Here we have 13 crystals that contain strontium, and for each one the mean nearest-neighbour distance, formation energy and band gap were calculated with LDA, using SIESTA.

| crystal | structure | mean nearest-neighbour distance (Å) | formation energy (eV/atom) | band gap (eV) |
|---|---|---|---|---|
| SrHfBi2Sb4 | P4/mmm | 3.22 | -0.263 | 0.000 |
| SrGa2Au3 | P6/mmm | 2.76 | -0.493 | 0.000 |
| Sr4BiSb | I4mm | 3.33 | -0.957 | 0.000 |
| SrAsNO2 | P4/mmm | 2.07 | -1.603 | 0.000 |
| SrSbNO2 | I4/mcm | 2.14 | -1.740 | 0.000 |
| Sr2MgPdO4 | P4/mmm | 2.06 | -2.082 | 0.000 |
| SrPbO2 | Pmc2_1 | 2.42 | -2.306 | 0.954 |
| Sr2HfPbO6 | C2/m | 2.14 | -3.062 | 2.071 |
| Sr3Ti2PbO9 | P4/mmm | 2.11 | -3.150 | 0.893 |
| SrHf2PbO6 | P4_2/mcm | 2.16 | -3.439 | 3.235 |
| Ba3SrTa2O9 | P-3m1 | 2.16 | -3.513 | 3.311 |
| Sr2ZrHfO6 | P4/mbm | 2.16 | -3.925 | 3.847 |
| SrF2 | Pnma | 2.42 | -4.372 | 7.359 |

Looking across the table, a larger band gap tends to come with a lower formation energy. The tendency does not hold for every pair. SrPbO2 has the larger band gap (0.954 eV against 0.893 eV for Sr3Ti2PbO9), yet its formation energy of -2.306 eV/atom is higher than that of Sr3Ti2PbO9, at -3.150 eV/atom.